The table below lists the defect formation energy, maximum gap near the Fermi level, maximum shift of a host atom and outward shift of the neighbours of 14 point defects in crystals that contain tungsten, calculated with PBE+D3(BJ) in VASP 6.6.1.

| crystal | crystal structure | defect | defect formation energy (eV) | max. gap near the Fermi level (eV) | max. shift of a host atom (Å) | mean outward shift of neighbours (Å) |
|---|---|---|---|---|---|---|
| W2SeS3 | Pmn2_1 | S-on-Se antisite, cell of 24 atoms | -0.607 | 0.906 | 0.02 | -0.02 |
| W3MoSe6S2 | Pm | Mo-on-W antisite (site 2 of 3), cell of 24 atoms | -0.352 | 0.784 | 0.01 | 0.00 |
| WMoS4 | P-3m1 | Mo-on-W antisite, cell of 48 atoms | -0.201 | 0.793 | 0.01 | 0.00 |
| WMoSe4 | P-6m2 | W-on-Mo antisite, +0.75% biaxial strain in the (0001) plane, cell of 24 atoms | 0.355 | 0.787 | 0.00 | 0.00 |
| W2Mo2Se7S | P3m1 | W-on-Mo antisite (site 2 of 2), cell of 36 atoms | 0.358 | 0.694 | 0.00 | 0.00 |
| W2Mo2Se3S5 | P3m1 | Se-on-S antisite (site 3 of 5), cell of 36 atoms | 0.556 | 0.645 | 0.05 | 0.04 |
| W3MoSe8 | P-6m2 | Se vacancy (site 1 of 4), cell of 35 atoms | 3.156 | 0.667 | 0.09 | -0.08 |
| W2MoS6 | Cm | S vacancy (site 5 of 6), cell of 26 atoms | 3.252 | 0.359 | 0.07 | -0.01 |
| W4TeSe7 | Pm | Se vacancy (site 7 of 7), cell of 23 atoms | 3.327 | 0.420 | 0.14 | -0.08 |
| WMoSeS3 | P3m1 | S vacancy (site 2 of 3), cell of 23 atoms | 3.409 | 0.203 | 0.04 | -0.03 |
| WMoSe2S2 | P-6m2 | S vacancy, −1.5% biaxial strain in the (0001) plane, cell of 23 atoms | 3.505 | 0.435 | 0.05 | -0.04 |
| W3Se2S4 | P3m1 | S vacancy (site 1 of 4), cell of 35 atoms | 3.561 | 0.306 | 0.06 | -0.06 |
| WSeS | P-6m2 | Se-on-W antisite (next to 6 Se), cell of 24 atoms | 5.221 | 0.228 | 0.20 | 0.13 |
| WMoSe3S | P3m1 | Se-on-W antisite, cell of 24 atoms | 5.235 | 0.336 | 0.16 | 0.08 |

Mean outward shift of the neighbours: 0.01 Å for the 11 crystals that contain sulfur, -0.05 Å for all others. Knowing the outward shift of the neighbours of a crystal here tells you little about its maximum shift of a host atom. These are neutral defects, and their energies refer to exchange of atoms with the pure elements.